### Computed effective electron mass and minimum direct gap for crystals of four elements

The table below lists the effective electron mass and minimum direct gap of 8 crystals of four elements, as calculated with r2SCAN+D3(BJ)-ATM+SOC in the unnamed plane-wave code. Unlike the other columns, the mean atomic mass was not calculated but derived from the formula.

```
crystal,structure,electron mass (mₑ),mean atomic mass (u),minimum direct gap (eV)
In4Te2SeS,P3m1,0.09,103.2,0.3
Al2GaInN4,P-6m2,0.19,36.8,2.2
Al4Te2SeS,P3m1,0.64,59.3,1.5
Li2ZrTeO6,R3,0.77,32.9,4.1
H4CN2O,Pnma,0.91,7.5,5.8
TeH4CN2,Pnma,1.13,21.5,2.9
H4SeCN2,Pmc2_1,2.07,15.4,3.2
H4CSN2,Pmc2_1,2.14,9.5,3.7
```

The minimum direct gap ranges from 0.3 eV for In4Te2SeS to 5.8 eV for H4CN2O. The table shows a tendency for the mean atomic mass to decrease as the minimum direct gap increases, though not without exceptions. Li2ZrTeO6 and H4SeCN2 form an exception: the larger minimum direct gap belongs to Li2ZrTeO6 (4.1 eV, compared with 3.2 eV), whereas its mean atomic mass (32.9 u) is higher than that of H4SeCN2 (15.4 u). The 3 crystals that contain selenium have a mean minimum direct gap of 1.7 eV, compared with 3.7 eV for the others.